# Computed distance to the site's neighbours and density of states near the Fermi level of point defects in crystals that contain indium

CP2K 2026.2 calculations at the LDA level provide the distance to the site's neighbours and density of states near the Fermi level listed here for 14 point defects in crystals that contain indium.

```
crystal	crystal structure	defect	mean distance to neighbours (Å)	DOS within 0.4 eV of the Fermi level (states/eV per atom)
Al2InPN2	P3m1	12.5% C	2.050	0.09
Ga2InSb2As	P3m1	P-doped, cell of 24 atoms	2.506	0.10
In4Sb2AsP	Cm	25% Si, +3% biaxial strain in the (001) plane	2.600	0.17
In4Te3	R-3m	Pb-doped, cell of 28 atoms	3.145	0.41
InBi	zinc blende	Hg-doped, cell of 32 atoms	2.834	0.20
GaIn2Te3	P-3m1	Sn-doped, cell of 24 atoms	3.050	0.43
InTe	rock salt	Pb-doped, cell of 32 atoms	3.114	0.41
AlInSbAs	R3m	25% Si	2.713	0.45
GaIn2SbAs2	P3m1	Sn-doped, cell of 24 atoms	2.635	0.14
In3As2N	P3m1	25% S	2.595	0.22
GaInSbAs	R3m	25% Zn, +1.5% biaxial strain in the (0001) plane	2.559	0.20
In3AsPN	P3m1	S-doped, cell of 24 atoms	2.575	0.12
VInP2I2	P-6m2	Cl-doped, cell of 24 atoms	2.759	0.49
GaInSbP	P3m1	Cd-doped, cell of 36 atoms	2.639	0.18
```

The highest density of states near the Fermi level in the table belongs to Cl-doped VInP2I2 (0.49 states/eV per atom), the lowest to Al2InPN2 with 12.5% C (0.09 states/eV per atom). Where the distance to the site's neighbours is larger, the density of states near the Fermi level tends to be higher too.

Not every pair follows this. For Pb-doped In4Te3, the distance to the site's neighbours is larger than for Cl-doped VInP2I2 (3.145 Å against 2.759 Å), but the density of states near the Fermi level is lower (0.41 states/eV per atom against 0.49 states/eV per atom). Similarly, the distance to the site's neighbours of Sn-doped GaIn2SbAs2 (2.635 Å) is larger than that of GaInSbAs with 25% Zn (2.559 Å), and yet the density of states near the Fermi level of Sn-doped GaIn2SbAs2, 0.14 states/eV per atom, is lower than the 0.20 states/eV per atom of GaInSbAs with 25% Zn. Density of states near the Fermi level averages 0.42 states/eV per atom among the 3 crystals that contain tellurium and 0.21 states/eV per atom among the others.